This entry collects calculated values of the density of states near the Fermi level and work function for 15 films that contain silicon. All calculations were carried out in VASP at the PW91 level. Relaxation of the crystal structures had been carried out beforehand with PBEsol.

```
crystal        crystal structure                     film  DOS within 0.2 eV of the Fermi level (states/eV per atom)  work function (eV)
CoWSi(100)                  Pnma                    6.0 Å                                                       0.71                4.60
HfTiSi2(100)              Pmn2_1                    7.4 Å                                                       0.60                3.80
LaFeSi(100)                    –   8 Å, La at the surface                                                       1.19                3.23
Mn2NiSi(100)               I-4m2                    5.4 Å                                                       1.12                4.51
NiSi2(111)              fluorite                   15.6 Å                                                       0.32                4.63
Pt4Si3Ge(100)                  –  11 Å, Ge at the surface                                                       0.32                4.79
ZrCo2Si2(100)             I4/mmm                    5.6 Å                                                       1.02                4.50
TiTaSi4(010)                Amm2                    5.3 Å                                                       0.65                4.66
Ni2SiGe(110)                Pmm2                    9.0 Å                                                       0.29                4.69
TaWSi4(010)                 Cmmm                    4.0 Å                                                       1.02                4.46
NiRuSi4(101)              P4/mmm                   12.7 Å                                                       0.32                5.02
WSiGe(110)                  I4mm                    4.6 Å                                                       0.88                4.54
WSi2(001)                 I4/mmm                   11.7 Å                                                       0.50                4.51
CoSi2(110)              fluorite                    5.6 Å                                                       0.48                4.88
TiPdSi2(100)              Pmn2_1                    3.9 Å                                                       0.69                4.57
```

The density of states near the Fermi level and the work function tend to move in opposite directions: where the density of states near the Fermi level is higher, the work function is mostly smaller. WSiGe(110) and HfTiSi2(100) illustrate that the relation is not strict: WSiGe(110) has the higher density of states near the Fermi level of the two (0.88 states/eV per atom against 0.60 states/eV per atom), yet the larger work function (4.54 eV against 3.80 eV). Of all entries, the density of states near the Fermi level is highest for LaFeSi(100) and lowest for Ni2SiGe(110), the values being 1.19 states/eV per atom and 0.29 states/eV per atom respectively.